Calculated surface energy, band gap and mean nearest-neighbour distance are given here for 11 films that contain mercury. The method is PBEsol, and the program is Quantum ESPRESSO.

| crystal | crystal structure | film | surface energy (J/m²) | band gap (eV) | mean nearest-neighbour distance (Å) |
|---|---|---|---|---|---|
| HgRu2Si(110) | P4/mmm | 8.3 Å | 1.761 | 0.0 | 2.5314 |
| HgGeSb2(11-20) | R3m | 9.0 Å | 0.327 | 0.0 | 2.6555 |
| Na2HgSn(110) | F-43m | 7.6 Å | 0.385 | 0.0 | 3.0291 |
| ZnCu2Hg(110) | Pmmm | 8.6 Å | 1.045 | 0.0 | 2.5723 |
| MnHgSeS(11-20) | P3m1 | 4.1 Å | 0.287 | 0.5 | 2.3751 |
| Hg5SeS4(100) | I-4m2 | 8.4 Å | 0.210 | 0.6 | 2.4924 |
| MgHg2Te2S(100) | Imm2 | 6.7 Å | 0.304 | 0.6 | 2.6168 |
| HgTe(10-10) | wurtzite | 8.0 Å | 0.141 | 0.7 | 2.7610 |
| CdHg2S3(11-20) | P3m1 | 8.3 Å | 0.283 | 0.9 | 2.4712 |
| Hg3Te2Se(11-20) | P3m1 | 4.5 Å | 0.133 | 1.2 | 2.6712 |
| CdHgTeS(11-20) | P3m1 | 4.4 Å | 0.142 | 1.8 | 2.5210 |

Crystals that contain tellurium number 4. Their band gap averages 1.1 eV. The rest average 0.3 eV. In most pairs of crystals, the one with the larger band gap has the lower surface energy. Compare MgHg2Te2S(100) with MnHgSeS(11-20). The band gap of MgHg2Te2S(100) is larger: 0.6 eV against 0.5 eV. The surface energy of MgHg2Te2S(100) is higher: 0.304 J/m² against 0.287 J/m².